### Band gap, lattice parameter c and density of crystals of space group I-4m2 that contain carbon: calculated values

The table below lists the band gap, lattice parameter c and density of 6 crystals of space group I-4m2 that contain carbon, as they were calculated with PBE+D3(BJ) in VASP.

```
crystal  band gap (eV)   c (Å)  density (g/cm³)
Ge2CO2           1.425  12.408             5.17
Si2CO2           2.693  12.393             3.10
V2CO2            0.000  12.424             4.07
Pb2CO2           0.000  12.148             9.20
Ti2CO2           0.907  11.708             3.70
GeSn3C2          0.000  16.309             6.33
```

Crystals with a larger band gap tended to have a lower density. One exception was Ge2CO2: its band gap was larger than that of V2CO2 (1.425 eV against 0.000 eV), yet its density, 5.17 g/cm³, was higher than the 4.07 g/cm³ of V2CO2.